### The band gap, density, refractive index and mean nearest-neighbour distance of crystals of space group Cm that contain oxygen

We look at 13 crystals of space group Cm that contain oxygen in this table. The columns hold the band gap, density, refractive index and mean nearest-neighbour distance. Every value was calculated with VASP 6.6.1 using PBEsol.

| crystal | band gap (eV) | density (g/cm³) | long-wavelength refractive index | mean nearest-neighbour distance (Å) |
|---|---|---|---|---|
| BaSrZrHfO6 | 3.6 | 7.00 | 2.168 | 2.180 |
| Cd2MoSiO7 | 2.3 | 5.07 | 2.052 | 1.797 |
| Sc2TiSiO7 | 4.1 | 3.43 | 2.035 | 1.778 |
| NbAl2SbO8 | 2.9 | 4.64 | 1.990 | 1.860 |
| La2ScAlO6 | 3.1 | 4.92 | 1.989 | 2.021 |
| Sc2GeSnO7 | 3.5 | 4.46 | 1.988 | 1.879 |
| MgVAsO6 | 2.2 | 3.65 | 1.938 | 1.740 |
| Mg2TiSiO6 | 3.5 | 3.38 | 1.863 | 1.778 |
| KPTeH2O3 | 2.9 | 3.16 | 1.829 | 1.568 |
| LuGaO3 | 2.6 | 5.97 | 1.821 | 1.881 |
| MgSiO3 | 1.6 | 3.37 | 1.810 | 1.744 |
| Na3LiC2O6 | 3.9 | 2.36 | 1.536 | 1.615 |
| KNO2 | 2.4 | 1.92 | 1.450 | 1.644 |

Now compare density and refractive index. Crystals with a higher density mostly have a higher refractive index as well. This is a tendency, not a strict rule. Here is a case that breaks the rule. LuGaO3 has a density of 5.97 g/cm³, Sc2TiSiO7 one of 3.43 g/cm³. So the density is higher for LuGaO3. Its refractive index is 1.821, though, and that is lower than 2.035 for Sc2TiSiO7. Band gaps calculated with PBEsol are usually smaller than measured ones.